## Results for point defects in crystals that contain platinum: outward shift of the neighbours, maximum gap near the Fermi level and defect formation energy

I have now computed outward shift of the neighbours, maximum gap near the Fermi level and defect formation energy for 7 point defects in crystals that contain platinum with PBE, running the unnamed code, and the results are collected in the following table.

```
crystal      crystal structure                                                            defect  mean outward shift of neighbours (Å)  max. gap near the Fermi level (eV)  defect formation energy (eV)
HfPtSi            half-Heusler                                      Pt vacancy, cell of 23 atoms                                −0.125                                 0.6                         2.991
Pt4Se7S                      –          Pt-on-Se antisite (site 1 of 5), sheet, cell of 24 atoms                                 0.004                                 1.2                         1.977
Cs2PtCl6                 Fm-3m                                      Cs vacancy, cell of 35 atoms                                 0.059                                 2.0                         5.377
Cs4PtIrF12               P-3m1                        Cs vacancy (site 2 of 2), cell of 35 atoms                                 0.102                                 1.7                         4.395
Ba4Ti2PtO10               Cmce                                      Ti vacancy, cell of 33 atoms                                 0.199                                 2.0                        12.276
PtSn2Se3S3                   –  S-on-Sn antisite (next to 3 S and 3 Se), sheet, cell of 27 atoms                                −0.087                                 1.0                         2.449
TiPtSn            half-Heusler                                      Pt vacancy, cell of 23 atoms                                −0.104                                 0.5                         3.471
```

Broadly, a crystal with a larger outward shift of the neighbours also has a larger maximum gap near the Fermi level in these results. The trend does not hold for the Cs vacancy in Cs4PtIrF12 and the Cs vacancy in Cs2PtCl6. Although the outward shift of the neighbours of the Cs vacancy in Cs4PtIrF12 is larger (0.102 Å compared with 0.059 Å), its maximum gap near the Fermi level of 1.7 eV is smaller than the 2.0 eV of the Cs vacancy in Cs2PtCl6.

Each defect here is neutral, and its energy assumes that atoms are exchanged with the pure elements.